For 12 crystals of space group P6_3/mmc, the elastic constant C12 and mean nearest-neighbour distance were calculated with PET-MAD-S 1.6 using UPET 0.3.1, and the results are collected in the table.

\begin{tabular}{lrr}
\hline
crystal & C12 (GPa) & mean nearest-neighbour distance (Å) \\
\hline
ScInO3 & 173.47 & 2.083 \\
HfNbN2 & 157.75 & 2.228 \\
Ti2Al3C4 & 122.24 & 2.042 \\
Zr2RuSi & 114.12 & 2.713 \\
CdCuSi & 95.10 & 2.527 \\
GaInS3 & 81.57 & 2.462 \\
MgHfSi & 78.46 & 2.722 \\
LiCuF2 & 51.27 & 2.063 \\
LiBeBi & 38.05 & 2.676 \\
Cs2S & 25.99 & 3.538 \\
Cs2Se & 24.35 & 3.623 \\
Cs2Te & 20.41 & 3.802 \\
\hline
\end{tabular}

A higher elastic constant C12 tended to go with a smaller mean nearest-neighbour distance in this set. The tendency did not hold for Zr2RuSi and LiCuF2. Although the elastic constant C12 of Zr2RuSi was higher (114.12 GPa, compared with 51.27 GPa), its mean nearest-neighbour distance came out larger (2.713 Å, compared with 2.063 Å). A mean elastic constant C12 of 23.58 GPa was found for the 3 crystals that contain caesium, and one of 101.34 GPa for all others.